The following table contains calculated values of the change in volume per atom and maximum atomic spin moment for 8 point defects in crystals that contain barium. The calculations were performed in VASP with LDA.

| crystal | crystal structure | defect | change in volume (%) | max. spin moment of an atom (μB) |
|---|---|---|---|---|
| BaSrS2O6 | Pm | 12.5% Bi | 3.074 | 0.173 |
| Ba2CaMoO6 | I4/m | 16.7% F | 2.170 | 0.665 |
| BaCaCl2F2 | P4mm | 25% S | 0.993 | 0.405 |
| Ba2SrSn3O9 | P-3m1 | N-doped, cell of 30 atoms | 0.678 | 0.491 |
| Ba3W2O9 | R-3c | K-doped, cell of 28 atoms | 0.223 | 0.141 |
| BaYFeCuO5 | P4mm | 20% N | -1.041 | 2.071 |
| Ba3ZrHf2O9 | P4/mmm | V-doped, cell of 30 atoms | -2.710 | 0.864 |
| BaMnGe | P4/nmm | 12.5% Ca | -3.910 | 2.079 |

As a rule, though not without exceptions, the crystals with the larger maximum atomic spin moment are those with the smaller change in volume per atom. This does not hold for Ba2CaMoO6 with 16.7% F and K-doped Ba3W2O9. The maximum atomic spin moment is 0.665 μB for Ba2CaMoO6 with 16.7% F and 0.141 μB for K-doped Ba3W2O9, whereas the change in volume per atom is 2.170 % for Ba2CaMoO6 with 16.7% F and 0.223 % for K-doped Ba3W2O9, so that the change in volume per atom of Ba2CaMoO6 with 16.7% F is larger. A close match in maximum atomic spin moment does not imply a close match in change in volume per atom. The maximum atomic spin moment of BaYFeCuO5 with 20% N is 2.071 μB and that of BaMnGe with 12.5% Ca is 2.079 μB, while the corresponding changes in volume per atom are -1.041 % and -3.910 %.